Results for crystals of space group I-4m2: effective electron mass, effective hole mass and band gap

The table lists 12 crystals of space group I-4m2 together with their effective electron mass, effective hole mass and band gap. All values were calculated with TASK in GPAW. The atomic positions and cell shapes had already been relaxed with PBEsol. The present calculations start from those structures.

```
crystal,electron mass (mₑ),hole mass (mₑ),band gap (eV)
Cd2HgTe2Se,0.089,0.200,1.1
Zn2HgTe2Se,0.106,0.221,1.3
KLiHgTe2,0.191,0.303,1.5
Ga2InN3,0.142,0.332,1.6
GaIn2P3,0.152,0.233,2.0
Mg2HgTe2Se,0.199,0.421,2.0
Al2GaAs3,0.196,0.252,2.4
KLiCdTe2,0.262,0.534,2.8
ScGa2N3,0.278,0.752,3.1
AlGa2N3,0.241,0.495,3.7
KLiMgTe2,0.371,0.714,3.9
Sc2AsPO8,0.850,3.074,5.5
```

Most crystals with a larger effective electron mass also have a larger band gap. This is a tendency, not a strict rule. The tendency does not hold everywhere. Take KLiHgTe2 and Ga2InN3. The effective electron mass of KLiHgTe2 is 0.191 mₑ and that of Ga2InN3 is 0.142 mₑ, so KLiHgTe2 has the larger effective electron mass. Even so, the band gap of KLiHgTe2 is smaller than that of Ga2InN3, 1.5 eV compared with 1.6 eV. The 4 crystals that contain mercury have a mean band gap of 1.5 eV. For the rest, the mean is 3.1 eV. The largest band gap in this set belongs to Sc2AsPO8, and the smallest band gap belongs to Cd2HgTe2Se. Their values are 5.5 eV and 1.1 eV.